Calculated minimum optical phonon frequency and formation energy for crystals of space group P4/mmm

Listed below are 9 crystals of space group P4/mmm with their minimum optical phonon frequency and formation energy, all calculated in VASP with PBEsol.

\begin{tabular}{lrr}
\hline
crystal & min. optical phonon at Γ (cm⁻¹) & formation energy (eV/atom) \\
\hline
Ti2SnPbO6 & -172.15 & -2.3586 \\
K4HF3 & 61.51 & -2.0947 \\
Cs2SrSnCl6 & -54.38 & -1.8977 \\
Ti2PtRh & 112.75 & -0.7827 \\
Ag2PdBr4 & -83.76 & -0.3074 \\
Al4CuRu & 110.74 & -0.2727 \\
SrCd2Ag & 77.10 & -0.1617 \\
MnZn2Au & 74.53 & -0.0531 \\
CuRu & 164.11 & 0.3992 \\
\hline
\end{tabular}

The highest formation energy is found for CuRu and the lowest for Ti2SnPbO6, with 0.3992 eV/atom and -2.3586 eV/atom. Crystals with a higher formation energy tend to have a higher minimum optical phonon frequency, though not in every case. MnZn2Au has a higher formation energy than Ti2PtRh (-0.0531 eV/atom against -0.7827 eV/atom). Its minimum optical phonon frequency, at 74.53 cm⁻¹, is nevertheless lower than the 112.75 cm⁻¹ of Ti2PtRh. A negative phonon frequency in this table represents an imaginary mode. The structure with such a mode is not stable in its present form.